# Calculated maximum shift of a host atom, outward shift of the neighbours and maximum atomic spin moment of point defects in crystals that contain manganese

For 19 point defects in crystals that contain manganese, the maximum shift of a host atom, outward shift of the neighbours and maximum atomic spin moment were calculated with PBE, using Quantum ESPRESSO 7.5, and the results are collected in the following table.

| crystal | crystal structure | defect | max. shift of a host atom (Å) | mean outward shift of neighbours (Å) | max. spin moment of an atom (μB) |
|---|---|---|---|---|---|
| K3Mn2Cl7 | I4/mmm | K vacancy (12-fold site), cell of 23 atoms | 0.124 | 0.02 | 4.2 |
| MnAuSn | half-Heusler | Sn vacancy, cell of 23 atoms | 0.024 | −0.02 | 4.1 |
| RbMnF3 | cubic perovskite | Mn vacancy, cell of 29 atoms | 0.349 | 0.31 | 4.1 |
| MnGeO3 | R3c | Mn vacancy, cell of 39 atoms | 0.247 | 0.08 | 3.9 |
| MnPd | P4/mmm | Mn vacancy, cell of 31 atoms | 0.021 | −0.02 | 3.9 |
| V2Mn2O7 | C2/m | O vacancy (2-fold site), cell of 32 atoms | 0.444 | 0.44 | 3.8 |
| SrMn2As2 | P-3m1 | As vacancy, −1.6% biaxial strain in the (0001) plane, cell of 29 atoms | 0.368 | −0.13 | 3.7 |
| MnPt | P4/mmm | Pt-on-Mn antisite, cell of 32 atoms | 0.043 | 0.02 | 3.7 |
| Li2MgMn3O8 | R-3m | Mn-on-Li antisite, cell of 28 atoms | 0.083 | −0.01 | 3.6 |
| Ti2MnNiO6 | R3 | Mn vacancy, cell of 39 atoms | 0.227 | 0.11 | 3.6 |
| MnCoNiSn | F-43m | Sn-on-Co antisite, cell of 32 atoms | 0.186 | 0.15 | 3.4 |
| MnNi3 | Cu3Au type | Mn vacancy, cell of 31 atoms | 0.043 | −0.04 | 3.3 |
| Mn2FeIr | Heusler | Ir-on-Fe antisite, cell of 32 atoms | 0.057 | 0.06 | 2.7 |
| MnAs2O6 | P-31m | As vacancy, cell of 26 atoms | 0.496 | 0.12 | 2.6 |
| MnNi6O8 | R-3m | Ni vacancy (site 2 of 2), cell of 29 atoms | 0.158 | 0.14 | 2.5 |
| Mn2In2O7 | Fd-3m | Mn vacancy, cell of 43 atoms | 0.570 | 0.33 | 2.4 |
| CaMnSi | P4/nmm | Si-on-Mn antisite, cell of 24 atoms | 0.180 | 0.16 | 2.2 |
| MnSiO4 | Cmmm | Si vacancy, cell of 35 atoms | 0.234 | 0.18 | 2.1 |
| Nb2MnCoSb2 | R3m | Nb vacancy (10-fold site), cell of 23 atoms | 0.081 | 0.00 | 1.8 |

On the whole, a larger maximum shift of a host atom is accompanied by a larger outward shift of the neighbours, though some exceptions occur. If the As vacancy in SrMn2As2 is compared with the Ir-on-Fe antisite in Mn2FeIr, the tendency is seen to be reversed. The maximum shift of a host atom of the As vacancy in SrMn2As2 (0.368 Å) is larger than that of the Ir-on-Fe antisite in Mn2FeIr (0.057 Å), whereas its outward shift of the neighbours (−0.13 Å) is smaller than that of the Ir-on-Fe antisite in Mn2FeIr (0.06 Å). Of the crystals listed, the Mn vacancy in Mn2In2O7 has the largest maximum shift of a host atom (0.570 Å), while the Mn vacancy in MnPd has the smallest maximum shift of a host atom (0.021 Å).